## Worked example: band gaps of crystals of space group P-4m2 that contain oxygen

Below you will find 6 crystals of space group P-4m2 that contain oxygen, together with their band gaps. These numbers were calculated using FLEUR and WC. The crystal structures used here had already been relaxed with PBEsol, which is a different method. The mean atomic mass is fixed by the formula alone, so it does not depend on the calculations.

| crystal | band gap (eV) | mean atomic mass (u) |
|---|---|---|
| ZnCuO2 | 0.00 | 40.2 |
| Lu2O3 | 1.09 | 79.6 |
| Hf3GeO8 | 1.18 | 61.3 |
| Hf3SiO8 | 1.89 | 57.6 |
| NbAlO4 | 2.26 | 30.6 |
| Hf3SnO8 | 2.59 | 65.2 |

Of the crystals in the table, Hf3SnO8 has the largest band gap, at 2.59 eV, and ZnCuO2 has the smallest, at 0.00 eV. There is no clear link between the mean atomic mass and the band gap among these crystals. For Hf3SiO8 1.89 eV, Hf3GeO8 1.18 eV, Hf3SnO8 2.59 eV, where a single element moves down its group, the band gap does not rise or fall consistently.